Transverse speed of sound and mean nearest-neighbour distance for a set of crystals of space group Pm

Calculations with PET-MAD-S 1.6 in UPET give the transverse speed of sound and mean nearest-neighbour distance of the 12 crystals of space group Pm listed here.

```
crystal,transverse speed of sound (km/s),mean nearest-neighbour distance (Å)
Hf2Te3Se,1.402,2.78
Ba4ClF7,1.423,2.62
ZrPd3Si3Ge,2.290,2.50
Zn4TeSe2S,2.370,2.42
Zn8TeSe2S5,2.584,2.37
ZrTiPt2Si4,2.602,2.55
Al3GaSb3As,2.623,2.57
Ga4SbAs2P,2.793,2.44
PdPtIr2Si4,2.983,2.40
Ru3Mo3P2,3.241,2.43
Ge2SnN4,3.242,1.88
Al2Ga3InN6,4.381,1.92
```

Crystals with a higher transverse speed of sound tend to have a smaller mean nearest-neighbour distance. Al3GaSb3As and Zn4TeSe2S go against this tendency. The transverse speed of sound of Al3GaSb3As is higher (2.623 km/s against 2.370 km/s), while its mean nearest-neighbour distance is larger: 2.57 Å against 2.42 Å. Ga4SbAs2P is another exception: it has the higher transverse speed of sound (2.793 km/s against 2.584 km/s for Zn8TeSe2S5), yet its mean nearest-neighbour distance is larger, at 2.44 Å compared with 2.37 Å. Although their transverse speed of sound is almost identical, at 3.241 km/s for Ru3Mo3P2 and 3.242 km/s for Ge2SnN4, the two differ clearly in mean nearest-neighbour distance, with 2.43 Å and 1.88 Å. Of the crystals in the table, Hf2Te3Se has the largest mean nearest-neighbour distance at 2.78 Å, and Ge2SnN4 has the smallest, at 1.88 Å.